**Table of density, longitudinal speed of sound and shear modulus for crystals that contain indium**

The table covers 11 crystals that contain indium. Each row gives the density, longitudinal speed of sound and shear modulus as calculated with PET-MAD-S 1.6 in UPET.

| crystal | density (g/cm³) | longitudinal speed of sound (km/s) | shear modulus (GPa) |
|---|---|---|---|
| GaIn3Tl4C6 (Pm) | 8.7 | 3.835 | 34.58 |
| GaInBiP (P3m1) | 6.1 | 3.325 | 17.13 |
| YScInN3 (Imm2) | 6.2 | 7.216 | 107.21 |
| In5Ag2 (C2/m) | 8.3 | 2.626 | 4.78 |
| In3AsP2 (Pmn2_1) | 5.0 | 4.444 | 28.03 |
| GaIn2Sb2As (C2/m) | 6.9 | 3.486 | 21.15 |
| Y5InN6 (P2/m) | 6.2 | 6.870 | 101.95 |
| LiIn2Rh (Heusler) | 8.4 | 4.200 | 39.16 |
| AlIn3SbAs3 (P3m1) | 5.2 | 4.132 | 25.75 |
| Sc3GaIn2N6 (Cm) | 5.1 | 5.686 | 39.43 |
| Al2GaInSb4 (Amm2) | 4.9 | 4.023 | 24.11 |

There is a tendency for the longitudinal speed of sound to be higher where the shear modulus is higher. GaIn3Tl4C6 and AlIn3SbAs3 go against this: the shear modulus of GaIn3Tl4C6 is higher (34.58 GPa against 25.75 GPa), yet its longitudinal speed of sound is lower (3.835 km/s against 4.132 km/s). Of all entries, YScInN3 has the highest longitudinal speed of sound (7.216 km/s), while the longitudinal speed of sound of In5Ag2 is lowest (2.626 km/s).

Not all of these crystals are necessarily possible to make, and calculations like these cannot decide that. Some exist only on paper.